The table below lists the volume per atom and formation energy of 8 crystals of space group C2/m that contain oxygen. All values were calculated with PBE using VASP.

| crystal | volume per atom (Å³) | formation energy (eV/atom) |
|---|---|---|
| YTaO4 | 15.536 | −3.232 |
| HfNbO4 | 14.037 | −2.996 |
| Li2O3 | 9.604 | −0.966 |
| NaAu7O4 | 18.499 | −0.168 |
| Si3GeO8 | 8.448 | −2.349 |
| V3CrO8 | 9.937 | −2.271 |
| Sr2HfTiO6 | 13.060 | −3.274 |
| Ca2ZrTeO6 | 13.909 | −2.514 |

For these crystals the volume per atom does not follow the formation energy in any clear way.